Ionisation energy and minimum direct gap of films that contain oxygen

Below are 9 films that contain oxygen. The ionisation energy and minimum direct gap in the table come from PBE0@PBE calculations run in GPAW. Before these calculations, the structures had been relaxed with PBEsol.

| crystal | crystal structure | film | ionisation energy (eV) | minimum direct gap (eV) |
|---|---|---|---|---|
| MgSnO2(010) | P2_1/m | 7.0 Å | 5.695 | 3.47 |
| TaNO(001) | C2/m | 19.2 Å | 7.181 | 3.76 |
| Mg3Zn2O5(001) | Immm | 15.0 Å | 6.101 | 3.77 |
| Ta2O5(010) | Cmmm | 19.5 Å | 7.210 | 4.44 |
| Ga2O3(100) | C2/m | 11.9 Å | 8.777 | 4.73 |
| MgWO4(001) | P2/c | 7.4 Å | 8.511 | 5.43 |
| Li2TaNbO6(11-20) | R-3 | 5.2 Å | 8.489 | 6.06 |
| NaTaO3(11-20) | R3c | 5.5 Å | 7.332 | 6.42 |
| Li2CO3(001) | C2/c | 8.4 Å | 7.933 | 7.60 |

There is a tendency for the minimum direct gap to be larger where the ionisation energy is higher. Ga2O3(100) has a higher ionisation energy than NaTaO3(11-20) (8.777 eV vs. 7.332 eV), yet the minimum direct gap of Ga2O3(100) is smaller: 4.73 eV vs. 6.42 eV. The trend also fails for MgWO4(001) and Li2CO3(001). For MgWO4(001) the ionisation energy is 8.511 eV, against 7.933 eV for Li2CO3(001), so its ionisation energy is higher. Its minimum direct gap, however, is smaller: 5.43 eV compared with 7.60 eV. The mean ionisation energy is 6.769 eV among the 3 crystals that contain magnesium and 7.820 eV among the others. Of all entries, Ga2O3(100) has the highest ionisation energy (8.777 eV), while the ionisation energy of MgSnO2(010) is lowest (5.695 eV). Compare Ta2O5(010) and NaTaO3(11-20): almost equal in ionisation energy (7.210 eV vs. 7.332 eV), yet the minimum direct gap differs clearly (4.44 eV vs. 6.42 eV).